# Calculated transverse speed of sound, longitudinal speed of sound, mean nearest-neighbour distance and bulk modulus of crystals that contain cadmium

Below are 13 crystals that contain cadmium with their transverse speed of sound, longitudinal speed of sound, mean nearest-neighbour distance and bulk modulus. All values were calculated with PBEsol+D3(BJ) using SIESTA 5.4.2. Whether every one of these crystals can be made is not something these calculations show. A few exist only on paper.

\begin{tabular}{lrrrr}
\hline
crystal & transverse speed of sound (km/s) & longitudinal speed of sound (km/s) & mean nearest-neighbour distance (Å) & bulk modulus (GPa) \\
\hline
Li2CdSnS4 (I-42m) & 2.036 & 4.25 & 2.3783 & 45.20 \\
MgCdSe2 (P-4m2) & 1.734 & 3.96 & 2.5793 & 53.18 \\
Mg4CdSe3S2 (I-4m2) & 2.084 & 4.67 & 2.5061 & 54.41 \\
MgCd4Se5 (I-4m2) & 1.632 & 3.76 & 2.6073 & 55.55 \\
CdSe (zinc blende) & 1.462 & 3.58 & 2.5996 & 58.77 \\
Mg3CdS4 (P-43m) & 2.357 & 5.34 & 2.4514 & 59.80 \\
MgCd3Se2S2 (R3m) & 1.755 & 4.09 & 2.5307 & 60.06 \\
MgCd3S4 (P-43m) & 1.865 & 4.39 & 2.4673 & 62.21 \\
HgCdSe2 (P-4m2) & 1.281 & 3.35 & 2.6075 & 64.63 \\
NaCdF3 (cubic perovskite) & 2.110 & 4.80 & 2.3498 & 66.70 \\
Zn4CdSe3S2 (I-4m2) & 2.269 & 4.62 & 2.3977 & 73.55 \\
CdZnS2 (P-4m2) & 2.219 & 4.98 & 2.3728 & 87.04 \\
CdSnO3 (R32) & 2.663 & 5.57 & 2.1231 & 154.93 \\
\hline
\end{tabular}

The largest mean nearest-neighbour distance in the table belongs to HgCdSe2, at 2.6075 Å, and the smallest mean nearest-neighbour distance belongs to CdSnO3, at 2.1231 Å. In most cases, the crystals with a higher transverse speed of sound show a smaller mean nearest-neighbour distance. Mg3CdS4 doesn't follow this tendency: its transverse speed of sound is higher than that of NaCdF3 (2.357 km/s against 2.110 km/s), yet its mean nearest-neighbour distance is larger (2.4514 Å against 2.3498 Å).